### Films with (11-20) faces: electron affinity and minimum direct gap

For 14 films with (11-20) faces the calculated electron affinity and minimum direct gap are given below. The calculations used revPBE and were run in SIESTA. These calculations start from structures relaxed earlier with PBEsol.

| crystal | crystal structure | film | electron affinity (eV) | minimum direct gap (eV) |
|---|---|---|---|---|
| LuYO3(11-20) | P3m1 | 3.6 Å | 1.09 | 3.424 |
| ScZnAlO4(11-20) | R3m | 8.0 Å | 2.24 | 3.458 |
| Si2Ge3Sn(11-20) | P3m1 | 4.1 Å, H-capped | 2.66 | 2.231 |
| Si5Sn(11-20) | P3m1 | 4.0 Å, H-capped | 2.85 | 2.156 |
| ZnHgTeSe(11-20) | R3m | 4.3 Å | 3.27 | 2.040 |
| ScAlInN3(11-20) | P3m1 | 7.8 Å | 3.32 | 0.392 |
| AgInTe2(11-20) | R3m | 4.4 Å | 3.62 | 1.054 |
| B2PN(11-20) | P3m1 | 8.6 Å | 3.68 | 0.979 |
| VAlC2(11-20) | P6_3mc | 8.2 Å | 3.75 | 0.454 |
| InCuO2(11-20) | R-3m | 8.3 Å | 3.90 | 0.344 |
| Hf2SN2(11-20) | P6_3/mmc | 7.1 Å | 3.99 | 1.885 |
| HgCdSe2(11-20) | P3m1 | 8.7 Å | 4.14 | 1.431 |
| In2AsN(11-20) | P3m1 | 5.8 Å | 4.23 | 0.682 |
| MoSi3C4(11-20) | P3m1 | 6.2 Å | 4.26 | 0.314 |

Broadly, a larger electron affinity comes with a smaller minimum direct gap in this table, although the pattern is not strict. Compare Hf2SN2(11-20) and ScAlInN3(11-20): electron affinity 3.99 eV and 3.32 eV, minimum direct gap 1.885 eV and 0.392 eV. Here the crystal with the larger electron affinity has the larger minimum direct gap, against the trend.

HgCdSe2(11-20) and VAlC2(11-20) form another exception: HgCdSe2(11-20) has the larger electron affinity (4.14 eV against 3.75 eV), yet its minimum direct gap, 1.431 eV, is larger than the 0.454 eV of VAlC2(11-20). Among the 3 crystals that contain oxygen, the mean electron affinity is 2.41 eV, compared with 3.62 eV for the remaining ones. MoSi3C4(11-20) has the largest electron affinity here, at 4.26 eV, and LuYO3(11-20) the smallest, at 1.09 eV.